## Computed lattice parameter a, density and band gap of selected crystals with the half-Heusler structure

Listed here are 6 crystals with the half-Heusler structure with their lattice parameter a, density and band gap. The values were calculated with PBE+U, using VASP 6.6.1.

```
crystal,a (Å),density (g/cm³),band gap (eV)
VFeSb,5.7903,7.8,0.95
LuNiSb,6.2320,9.8,0.00
TaFeSb,5.9229,11.5,0.88
LuNiBi,6.3671,11.4,0.00
NbFeSb,5.9362,8.6,0.54
LuNiP,5.8213,8.9,0.18
```

As a rule, though not without exceptions, the crystals whose lattice parameter a is larger have the smaller band gap. Compared with LuNiP, TaFeSb has the larger lattice parameter a (5.9229 Å against 5.8213 Å) and yet the larger band gap (0.88 eV against 0.18 eV). Splitting the table gives a mean lattice parameter a of 6.1401 Å for the 3 crystals that contain lutetium and of 5.8831 Å for all others. For VFeSb 5.7903 Å, NbFeSb 5.9362 Å, TaFeSb 5.9229 Å, where one element moves down its group, the lattice parameter a shows no consistent trend.